# Band gaps of crystals that contain gallium

Here are 12 crystals that contain gallium with their band gaps. The values were calculated with PBE0@PBE, using GPAW. The structures were not relaxed with the same method. That step had been done with PBE beforehand. Unlike the other columns, the mean atomic mass is simply worked out from the formula and is not a computed result.

```
crystal	structure	band gap (eV)	mean atomic mass (u)
Al2GaBN4	Ama2	4.849	24
AlGaF6	R-3	8.875	26
GaPO4	P3_121	7.098	27
Ga2Ge2O7	C2/c	5.070	36
AlGa5N6	P31m	3.996	38
YGaO3	P6_3/mmc	4.839	41
CsKGaAgF6	F-43m	5.305	46
BaGaAgF6	P312	5.522	48
Ga5AsP4	Cm	2.698	55
GaBiO4	P3_121	3.102	57
Ga3BAs4	P-43m	1.809	65
Ga3As2P	Cm	2.054	65
```

The band gap and the mean atomic mass mostly move in opposite directions here, with a larger band gap usually meaning a lower mean atomic mass. Compare BaGaAgF6 with Al2GaBN4: the band gap is 5.522 eV for BaGaAgF6 and 4.849 eV for Al2GaBN4, so BaGaAgF6 has the larger band gap. Even so, its mean atomic mass of 48 u is higher than the 24 u of Al2GaBN4. The same kind of exception shows up for CsKGaAgF6 and AlGa5N6. Going by band gap, CsKGaAgF6 is ahead with 5.305 eV to 3.996 eV, and still its mean atomic mass of 46 u is higher than the 38 u we get for AlGa5N6. The band gap is largest for AlGaF6 (8.875 eV) and smallest for Ga3BAs4 (1.809 eV).

Whether all of these crystals can be made is not something these calculations show. Some of them exist only on paper.